The following 10 sheets that contain bromine are listed with their layer spacing, band gap and density of states near the Fermi level, as calculated with rev-vdW-DF2 in the program VASP.

| crystal | form | layer spacing (Å) | band gap (eV) | DOS within 0.2 eV of the Fermi level (states/eV per atom) |
|---|---|---|---|---|
| CoSBr | 4 layers | 7.9913 | 0.0 | 0.3 |
| AlCuPBr | 4 layers | 6.8028 | 0.0 | 0.5 |
| FeCoPBr | 3 layers | 5.2043 | 0.0 | 0.7 |
| TiMnS2Br2 | 2 layers | 7.6883 | 0.0 | 0.6 |
| VFeBr6 | 2 layers | 6.0008 | 0.0 | 1.5 |
| NiSBr | 2 layers | 7.7308 | 0.0 | 0.6 |
| PdBr2 | 2 layers | 5.6598 | 0.0 | 1.8 |
| CrBiS2Br2 | 2 layers | 8.3550 | 0.0 | 0.2 |
| Fe2PBr | 3 layers | 5.8078 | 0.0 | 0.7 |
| FeBr2 | 5 layers | 6.2495 | 0.0 | 0.9 |

- On the whole, the crystals whose layer spacing is larger are those whose density of states near the Fermi level is lower.
- The trend does not hold everywhere. Compared with FeCoPBr, VFeBr6 has a larger layer spacing (6.0008 Å against 5.2043 Å), but its density of states near the Fermi level is higher (1.5 states/eV per atom against 0.7 states/eV per atom).
- Among these crystals, the layer spacing is largest for CrBiS2Br2 and smallest for FeCoPBr, at 8.3550 Å and 5.2043 Å respectively.